Listed: volume per atom and elastic constant C44 of 10 crystals of two elements. All values were calculated with PET-MAD-S 1.6+D3(BJ) in UPET.

```
crystal             volume per atom (Å³)  C44 (GPa)
Sn3N4 (Fd-3m)                       13.1     138.27
SnC (zinc blende)                   15.9     120.42
BeTe (wurtzite)                     22.3      30.18
ZnSe (zinc blende)                  22.3      41.55
ZnSe (R3m)                          22.4      24.51
HgS (P3_221)                        23.9      18.44
CaSe (rock salt)                    25.7      28.07
MgBr2 (R-3m)                        26.5       5.64
AuI (P4_2/ncm)                      31.6       9.17
HgTe (wurtzite)                     34.9      10.35
```

- The highest elastic constant C44 in the table is found for Sn3N4 (138.27 GPa), the lowest for MgBr2 (5.64 GPa).
- Where the volume per atom is larger, the elastic constant C44 is mostly lower.
- HgTe and MgBr2 run against this. HgTe has the larger volume per atom (34.9 Å³ against 26.5 Å³), but its elastic constant C44, 10.35 GPa, is higher than the 5.64 GPa of MgBr2.